Comparing films that contain iron by mean nearest-neighbour distance and surface energy

The table below lists the mean nearest-neighbour distance and surface energy of 15 films that contain iron, all calculated with MEAM in LAMMPS.

\begin{tabular}{lrrrr}
\hline
crystal & crystal structure & film & mean nearest-neighbour distance (Å) & surface energy (J/m²) \\
\hline
FeCo(100) & Cmmm & 7.0 Å & 2.40 & 2.45 \\
MnFe6(100) & C2/m & 4.4 Å & 2.48 & 2.39 \\
FePt(101) & P4/mmm & 6.5 Å & 2.61 & 2.33 \\
Fe5Ni(010) & Cmmm & 12.1 Å & 2.46 & 2.32 \\
Fe2CoNi(100) & I-4m2 & 7.0 Å & 2.46 & 2.30 \\
Fe3Co2Ni(010) & Cmmm & 17.5 Å & 2.46 & 2.27 \\
Fe3Ni(110) & Fm-3m & 7.9 Å & 2.43 & 2.21 \\
MnFe2Co2(001) & C2/m & 8.9 Å & 2.39 & 2.18 \\
MnFe3(010) & Cmmm & 4.0 Å & 2.44 & 2.14 \\
FeNi2(001) & I4/mmm & 5.3 Å & 2.47 & 2.12 \\
FeNi(110) & P4/mmm & 7.0 Å & 2.45 & 2.09 \\
Fe3CoNi2(010) & C2/m & 3.6 Å & 2.40 & 2.07 \\
FePd(110) & P4/mmm & 5.7 Å & 2.63 & 2.07 \\
MnFeCo2(010) & Imm2 & 8.0 Å & 2.41 & 2.05 \\
FeNi3(111) & Cu3Au type & 8.1 Å & 2.48 & 1.92 \\
\hline
\end{tabular}

Whatever the mean nearest-neighbour distance, the surface energy seems to go its own way in this table. Of all the crystals here, FeCo(100) has the highest surface energy (2.45 J/m²) and FeNi3(111) the lowest (1.92 J/m²).